## Table of densities of states near the Fermi level for crystals of three elements

Calculations with PBE in VASP yield the densities of states near the Fermi level of 13 crystals of three elements, which the table collects. The column of mean atomic mass follows from the chemical formula and was not calculated.

```
crystal,structure,mean atomic mass (u),DOS within 0.2 eV of the Fermi level (states/eV per atom)
Co3PdGe4,C2/m,71.72,0.7
Zr3HfN4,I4/mmm,63.52,0.3
PrCdAu,P6_3/mmc,150.10,2.0
In2PN,R3m,68.66,0.1
TiCrC2,R-3m,30.97,0.5
CoWSi4,P4/mmm,59.19,0.3
LiNiSi2,Cmcm,30.45,0.4
V6FeAu,Pm-3,69.81,1.1
Zn4FeCu,P6/mmm,63.49,0.5
CrGa8W,C2/m,79.36,0.4
CrFe3O6,R3,31.55,0.6
SiGePb2,C2/m,128.78,0.4
V6NiCu,Pm-3,53.49,1.5
```

Between mean atomic mass and density of states near the Fermi level, the values in the table reveal no clear connection. In2PN and V6FeAu have nearly the same mean atomic mass, 68.66 u and 69.81 u, but clearly different density of states near the Fermi level: 0.1 states/eV per atom against 1.1 states/eV per atom.